We ran PBE calculations in GPAW on 13 crystals that contain nickel, and the table shows the resulting volume per atom and formation energy.

| crystal | structure | volume per atom (Å³) | formation energy (eV/atom) |
|---|---|---|---|
| Hf2TiNiSi4 | Pm | 15.481 | -0.56 |
| MnFe2NiB2 | Fmm2 | 9.097 | -0.29 |
| Ta2Ni3Ru3 | Pmmm | 13.617 | -0.29 |
| FeNi3 | Cu3Au type | 11.144 | -0.09 |
| NiO | R-3m | 9.208 | -0.61 |
| NiCu5 | C2/m | 11.816 | 0.01 |
| MnNiRhSi | F-43m | 12.667 | -0.39 |
| MnNi3 | Pmmm | 11.471 | -0.03 |
| Fe2CoNi | P2/m | 11.493 | 0.01 |
| CoNi2IrSi8 | P2/m | 13.867 | -0.42 |
| InNi2Bi | Immm | 17.643 | 0.17 |
| Mn2NiSnO6 | R3 | 10.876 | -1.32 |
| NiRu | R-3m | 12.489 | 0.16 |

The volume per atom does not follow the formation energy in any recognisable pattern across this set.

It is worth remembering that PBE usually overestimates volumes slightly, and the densities are correspondingly slightly too low. Calculations of this kind do not tell us whether all of these crystals can actually be made, and some of them exist only on paper.